For 7 crystals of space group P3m1, the formation energy and mean nearest-neighbour distance given below were calculated with PET-OMat-S using UPET.

```
crystal	formation energy (eV/atom)	mean nearest-neighbour distance (Å)
InBP2	0.1481	2.1321
Mg4SiSn3P8	-0.2565	2.4206
GaIn2P3	-0.2651	2.4783
Al2RhIr	-0.3538	2.5326
InNi2Au2Pd2Ge	0.0583	2.6111
InAgSeS	-0.3401	2.7640
Y2MgAg2Sn	-0.3778	2.8990
```

The formation energy and the mean nearest-neighbour distance tend to move in opposite directions: a higher formation energy usually means a smaller mean nearest-neighbour distance. InNi2Au2Pd2Ge and GaIn2P3 go against this tendency: InNi2Au2Pd2Ge has the higher formation energy (0.0583 eV/atom against -0.2651 eV/atom), yet its mean nearest-neighbour distance, 2.6111 Å, is larger than that of GaIn2P3, 2.4783 Å. The highest formation energy belongs to InBP2, at 0.1481 eV/atom. The lowest belongs to Y2MgAg2Sn, at -0.3778 eV/atom.